For 8 crystals that contain gadolinium, the table gives the net spin moment per atom, band gap and mean nearest-neighbour distance as PBE calculations in VASP yield them.

| crystal | net moment per atom (μB) | band gap (eV) | mean nearest-neighbour distance (Å) |
|---|---|---|---|
| GdAlO3 (C2/m) | 1.40 | 3.06 | 1.99 |
| Gd2SO2 (P-3m1) | 2.80 | 2.05 | 2.43 |
| Gd4SeSO4 (P2/m) | 2.80 | 1.66 | 2.44 |
| Gd2TeO2 (I4/mmm) | 2.80 | 1.09 | 2.52 |
| GdNiSb (half-Heusler) | 2.33 | 0.27 | 2.78 |
| Gd3SnC (Pm-3m) | 4.29 | 0.00 | 2.68 |
| GdCuSb2 (P4/nmm) | 1.72 | 0.00 | 2.90 |
| GdMgHgPt (F-43m) | 1.78 | 0.00 | 3.03 |

A mean band gap of 1.96 eV characterizes the 4 crystals that contain oxygen, while the remaining crystals average 0.07 eV. Crystals with a larger mean nearest-neighbour distance tend to have a smaller band gap. One exception involves GdNiSb and Gd3SnC. Although GdNiSb has the larger mean nearest-neighbour distance, with 2.78 Å against 2.68 Å, its band gap of 0.27 eV is larger than that of Gd3SnC, 0.00 eV. PBE usually gives band gaps that are smaller than the measured values.